### Computed surface energy and mean nearest-neighbour distance of selected films with (11-20) faces

Calculations with PBEsol in VASP 6.6.1 supplied the surface energy and mean nearest-neighbour distance shown below for 10 films with (11-20) faces.

| crystal | crystal structure | film | surface energy (J/m²) | mean nearest-neighbour distance (Å) |
|---|---|---|---|---|
| LiSbTe2(11-20) | R-3m | 4.3 Å | 0.26 | 2.7400 |
| BiSbTe(11-20) | P3m1 | 4.4 Å | 0.34 | 2.8971 |
| CdPb(11-20) | R-3m | 8.5 Å | 0.48 | 3.1259 |
| Bi4Te3(11-20) | R-3m | 11.2 Å | 0.50 | 3.0075 |
| Ga4CdSb4S(11-20) | R3m | 6.4 Å | 0.53 | 2.5570 |
| Ga2In3As2P3(11-20) | R3m | 8.2 Å | 0.61 | 2.4406 |
| PdSb(11-20) | NiAs type | 8.2 Å | 0.91 | 2.6549 |
| ZnCuO2(11-20) | P3m1 | 9.6 Å | 0.91 | 1.8942 |
| LaAuGe(11-20) | P6_3mc | 9.0 Å | 1.28 | 2.7185 |
| TaNbCN(11-20) | P3m1 | 9.0 Å | 3.34 | 2.1176 |

No crystal in the table exceeds the mean nearest-neighbour distance of CdPb(11-20), which is 3.1259 Å, and none falls below that of ZnCuO2(11-20), which is 1.8942 Å. On the whole, the surface energy is lower where the mean nearest-neighbour distance is larger. One exception is LaAuGe(11-20): its mean nearest-neighbour distance of 2.7185 Å is larger than the 2.4406 Å of Ga2In3As2P3(11-20), but its surface energy, 1.28 J/m², is higher than that of Ga2In3As2P3(11-20), 0.61 J/m².